The table lists density of states near the Fermi level and Fermi velocity for 10 crystals of space group R-3m. All values were calculated at the AM05 level with VASP. Input structures: relaxed with PBEsol.

| crystal | DOS within 0.2 eV of the Fermi level (states/eV per atom) | mean Fermi velocity (×10⁵ m/s) |
|---|---|---|
| ZrWN2 | 0.454 | 6.339 |
| NaTiO2 | 0.479 | 3.239 |
| RuWN2 | 0.587 | 5.503 |
| Fe2AsBr | 1.420 | 1.713 |
| Fe2SbBr | 1.501 | 1.854 |
| AuPd | 0.647 | 5.171 |
| NaTiS2 | 0.596 | 3.219 |
| AlNi | 0.396 | 6.373 |
| Al2PN | 0.205 | 8.179 |
| NaTiSe2 | 0.610 | 2.877 |

Among the crystals listed, Fermi velocity is highest for Al2PN and lowest for Fe2AsBr, with 8.179 ×10⁵ m/s and 1.713 ×10⁵ m/s respectively. Crystals with a higher density of states near the Fermi level tend to have a lower Fermi velocity. AuPd departs from the tendency relative to NaTiS2: density of states near the Fermi level 0.647 states/eV per atom against 0.596 states/eV per atom, Fermi velocity 5.171 ×10⁵ m/s against 3.219 ×10⁵ m/s. Its Fermi velocity is thus higher although its density of states near the Fermi level is higher. For the 3 entries that contain nitrogen, the mean Fermi velocity is 6.674 ×10⁵ m/s. It is 3.492 ×10⁵ m/s for all other entries. Fermi velocity decreases at every step down the group in the series NaTiO2 3.239 ×10⁵ m/s, NaTiS2 3.219 ×10⁵ m/s, NaTiSe2 2.877 ×10⁵ m/s.